This table holds outward shift of the neighbours, defect formation energy and maximum shift of a host atom for 7 calcium vacancies, all calculated in UPET at the PET-OMat-S+D3(BJ) level.

| crystal | crystal structure | defect | mean outward shift of neighbours (Å) | defect formation energy (eV) | max. shift of a host atom (Å) |
|---|---|---|---|---|---|
| CsCaH3 | cubic perovskite | Ca vacancy, cell of 39 atoms | 0.078 | 7.34 | 0.078 |
| CaS | R-3m | Ca vacancy, +1.2% biaxial strain in the (111) plane, cell of 31 atoms | 0.078 | 7.51 | 0.079 |
| CaF2 | fluorite | Ca vacancy, cell of 23 atoms | 0.137 | 13.91 | 0.137 |
| CaSeO4 | I4_1/a | Ca vacancy, cell of 23 atoms | 0.026 | 11.19 | 0.171 |
| Ca2Ge | I4/mmm | Ca vacancy, +1.5% biaxial strain in the (001) plane, cell of 23 atoms | 0.108 | 2.85 | 0.301 |
| CaC2 | I4/mmm | Ca vacancy, cell of 47 atoms | 0.130 | 6.27 | 0.321 |
| CaHfO2F2 | R3m | Ca vacancy, cell of 23 atoms | 0.062 | 10.02 | 0.415 |

Sorting by outward shift of the neighbours gives no recognisable pattern in defect formation energy. Outward shift of the neighbours is largest for the Ca vacancy in CaF2, at 0.137 Å, and smallest for the Ca vacancy in CaSeO4, at 0.026 Å. The defect energies are for neutral defects, with atoms exchanged with the pure elements.